For 19 crystals that contain tungsten we calculated the volume per atom and density with MACE-MPA-0, using MACE, and collected the results in the table below. No calculation went into the mean atomic mass. It is derived from the formula of each crystal.

| crystal | structure | volume per atom (Å³) | density (g/cm³) | mean atomic mass (u) |
|---|---|---|---|---|
| WC3O8 | C2 | 9.7 | 5.0 | 29 |
| Ti3WO8 | C222 | 12.3 | 5.1 | 38 |
| WSeO6 | Fm-3m | 12.9 | 5.8 | 45 |
| Ti6TaWC8 | P2/m | 10.3 | 7.5 | 47 |
| FeCoW2O8 | P2 | 11.9 | 7.1 | 51 |
| ReW2MoO12 | P4mm | 14.3 | 6.1 | 53 |
| Ti3WSi4 | Pmmm | 14.6 | 6.3 | 55 |
| InAgW2O8 | I-4 | 12.9 | 7.7 | 60 |
| TiNbWN3 | Pm | 10.1 | 10.0 | 61 |
| TiWC2 | P-4m2 | 12.7 | 8.4 | 64 |
| NbWSi4 | Cmmm | 13.9 | 7.8 | 65 |
| TaWMoC3 | P3m1 | 10.7 | 12.8 | 83 |
| WMoC | Pnc2 | 12.6 | 12.8 | 97 |
| AlW3C2 | P6_3/mmc | 12.2 | 13.6 | 100 |
| WGe | P2_13 | 15.6 | 13.7 | 128 |
| RuW | Amm2 | 15.0 | 15.8 | 142 |
| AlW3 | R-3m | 15.7 | 15.3 | 145 |
| MnW3 | Pm-3n | 14.8 | 17.0 | 152 |
| HfW | P4/mmm | 18.8 | 16.0 | 181 |

- Across the table, a higher density tends to go with a higher mean atomic mass.
- Compare Ti6TaWC8 with ReW2MoO12. Although Ti6TaWC8 has the higher density (7.5 g/cm³, against 6.1 g/cm³), its mean atomic mass of 47 u is lower than the 53 u of ReW2MoO12.
- Although its atoms are heavier, ReW2MoO12 is the less dense of the two. This is because the volume per atom of ReW2MoO12 is 14.3 Å³, compared with 10.3 Å³ for Ti6TaWC8.
- Of the crystals listed, MnW3 has the highest density (17.0 g/cm³) and WC3O8 the lowest (5.0 g/cm³).